## Surface energy, density of states near the Fermi level and mean nearest-neighbour distance of films with (110) faces

We calculated the surface energy, density of states near the Fermi level and mean nearest-neighbour distance of 10 films with (110) faces with PBE, using the unnamed plane-wave code, and the results are collected in the following table.

| crystal | crystal structure | film | surface energy (J/m²) | DOS within 0.2 eV of the Fermi level (states/eV per atom) | mean nearest-neighbour distance (Å) |
|---|---|---|---|---|---|
| ZrOs(110) | CsCl type | 7.0 Å | 2.4 | 1.0 | 2.787 |
| Ti3CoPd2Ge3(110) | Amm2 | 7.1 Å | 1.8 | 0.7 | 2.430 |
| TiRe2Mo(110) | Heusler | 8.8 Å | 3.0 | 0.9 | 2.631 |
| Al2Cu(110) | antifluorite | 16.4 Å | 1.3 | 0.3 | 2.500 |
| TaVC2(110) | P4/mmm | 4.3 Å | 1.6 | 0.5 | 2.070 |
| FeNi(110) | P4/mmm | 8.7 Å | 2.4 | 0.9 | 2.481 |
| Ti2CN(110) | P4/mmm | 12.9 Å | 1.4 | 0.3 | 2.100 |
| TiAl(110) | P4/mmm | 16.0 Å | 1.6 | 1.0 | 2.804 |
| HfTi3(110) | P4/mmm | 6.4 Å | 1.6 | 2.2 | 2.811 |
| Li2PtSb(110) | F-43m | 13.5 Å | 0.6 | 0.3 | 2.658 |

- The mean nearest-neighbour distance ranges from 2.070 Å for TaVC2(110) to 2.811 Å for HfTi3(110).
- The mean nearest-neighbour distance tends to be larger where the density of states near the Fermi level is higher, although the trend is not strict.
- One departure from the trend involves Ti3CoPd2Ge3(110) and Li2PtSb(110): Ti3CoPd2Ge3(110) has the higher density of states near the Fermi level of the two (0.7 states/eV per atom versus 0.3 states/eV per atom) but the smaller mean nearest-neighbour distance (2.430 Å versus 2.658 Å).
- The trend is also broken by TaVC2(110) relative to Al2Cu(110): despite a higher density of states near the Fermi level (0.5 states/eV per atom versus 0.3 states/eV per atom), TaVC2(110) shows a mean nearest-neighbour distance of 2.070 Å, which is smaller than the 2.500 Å of Al2Cu(110).